Crystals that contain platinum: elastic constant C12, band gap, Young's modulus and elastic constant C11

We calculated the elastic constant C12, band gap, Young's modulus and elastic constant C11 of 7 crystals that contain platinum with PBEsol, using VASP, and the results are listed below.

\begin{tabular}{lrrrr}
\hline
crystal & C12 (GPa) & band gap (eV) & Young's modulus (GPa) & C11 (GPa) \\
\hline
Fe2Ni3Pt (P4/mmm) & 102.19 & 0.000 & 250.87 & 403.59 \\
NbCu2Pt (P4/mmm) & 228.71 & 0.000 & 70.58 & 248.87 \\
Ti4PdPt3Si4 (P-43m) & 143.40 & 0.880 & 188.10 & 237.82 \\
Fe4Co3Pt (Im-3m) & 214.35 & 0.000 & 152.29 & 234.26 \\
TiPtSn (half-Heusler) & 119.27 & 0.811 & 160.92 & 217.71 \\
PtTeS (F-43m) & 36.41 & 0.604 & 57.48 & 66.44 \\
K2Pt (antifluorite) & 10.15 & 1.385 & 20.39 & 30.27 \\
\hline
\end{tabular}

Crystals with a larger band gap tend to have a lower elastic constant C11, though not in every case. An example that breaks the pattern: Ti4PdPt3Si4 (band gap 0.880 eV, elastic constant C11 237.82 GPa) and PtTeS (band gap 0.604 eV, elastic constant C11 66.44 GPa). Although the band gap of Ti4PdPt3Si4 is larger, its elastic constant C11 is higher. Keep in mind that PBEsol usually gives band gaps that are smaller than the measured values.